GPAW 26.7.0 calculations with PBEsol gave the substitution energy and change in volume per atom of the 16 gold-doped crystals tabulated below.

| crystal | crystal structure | defect | substitution energy (eV) | change in volume (%) |
|---|---|---|---|---|
| Ti | hcp | Au-doped, cell of 36 atoms | -0.89 | -0.1 |
| AlCu | NiAs type | Au-doped, cell of 36 atoms | -0.29 | 1.4 |
| Al3NiCu | P-3m1 | Au-doped, cell of 30 atoms | -0.23 | 1.8 |
| Cu | fcc | Au-doped, cell of 27 atoms | 0.01 | 2.2 |
| Y2NiPdBi2 | R3m | Au-doped, cell of 24 atoms | 0.08 | 2.4 |
| Ge2Sn4Te3Se3 | Pm | Au-doped, cell of 24 atoms | 0.48 | -1.8 |
| ZnCdGe2P4 | I-4 | Au-doped, cell of 32 atoms | 0.58 | -0.9 |
| LiGa2Pd | Heusler | Au-doped, cell of 32 atoms | 0.73 | 1.2 |
| PdTe | NiAs type | Au-doped, cell of 32 atoms | 0.85 | 0.9 |
| PtSn | NiAs type | Au-doped, cell of 32 atoms | 0.92 | 0.7 |
| PdSe2 | Pa-3 | Au-doped, cell of 24 atoms | 1.04 | 1.8 |
| NiPd2PtSi2 | P-4m2 | Au-doped, cell of 24 atoms | 1.35 | 1.0 |
| Cd4TeSeS2 | P3m1 | Au-doped, cell of 32 atoms | 1.86 | -1.0 |
| Cr2NiO4 | spinel | Au-doped, cell of 28 atoms | 2.27 | 3.5 |
| Co8Si7Ge | R3 | Au-doped, cell of 32 atoms | 2.69 | 2.8 |
| Ge3N4 | P6_3/m | Au-doped, cell of 42 atoms | 6.72 | -0.1 |

The substitution energy is highest for Au-doped Ge3N4 and lowest for Au-doped Ti, at 6.72 eV and -0.89 eV. In this table, the substitution energy does not follow the change in volume per atom in any clear way. The 4 crystals that contain germanium have a mean substitution energy of 2.62 eV, the others one of 0.64 eV. All defects are neutral. Their energies are for atoms exchanged with the pure elements.